Below are r2SCAN values of band gaps for 8 crystals of space group P-6m2 that contain sulfur, obtained with GPAW. Geometries come from an earlier relaxation with rev-vdW-DF2. Mean atomic masses are taken from the formulas rather than computed.

| crystal | mean atomic mass (u) | band gap (eV) |
|---|---|---|
| TiMoS4 | 45 | 0.0 |
| VWS4 | 61 | 0.0 |
| VMoS4 | 46 | 0.0 |
| ZnGeSeS | 62 | 0.8 |
| ZnPbSeS | 96 | 0.9 |
| WMoSe2S2 | 84 | 1.0 |
| WMoS4 | 68 | 1.0 |
| ZnSnSeS | 74 | 1.1 |

Replacing one element by its heavier group neighbours changes the band gap without a consistent direction: ZnGeSeS 0.8 eV, ZnSnSeS 1.1 eV, ZnPbSeS 0.9 eV. Where the mean atomic mass is higher, the band gap is usually larger too. The trend does not hold for ZnPbSeS and ZnSnSeS: with a higher mean atomic mass (96 u against 74 u), ZnPbSeS has a smaller band gap (0.9 eV against 1.1 eV).